Maximum atomic spin moment and mean nearest-neighbour distance of sheets that contain zinc

For 6 sheets that contain zinc, maximum atomic spin moment and mean nearest-neighbour distance were calculated with PBEsol in GPAW and are tabulated below.

```
crystal   max. spin moment of an atom (μB)  mean nearest-neighbour distance (Å)
Zn3FeBr8                              3.35                               2.5927
Zn3CoBr8                              2.37                               2.5724
Zn3NiBr8                              1.38                               2.5523
ZnCoBr4                               2.37                               2.5522
ZnCo3Br8                              2.38                               2.5485
ZnFePBr                               2.51                               2.3774
```

Extremes of maximum atomic spin moment: Zn3FeBr8 at 3.35 μB and Zn3NiBr8 at 1.38 μB. No clear trend links the mean nearest-neighbour distance to the maximum atomic spin moment for these crystals. Similar mean nearest-neighbour distance (2.5523 Å for Zn3NiBr8, 2.5522 Å for ZnCoBr4) does not imply similar maximum atomic spin moment here: 1.38 μB against 2.37 μB.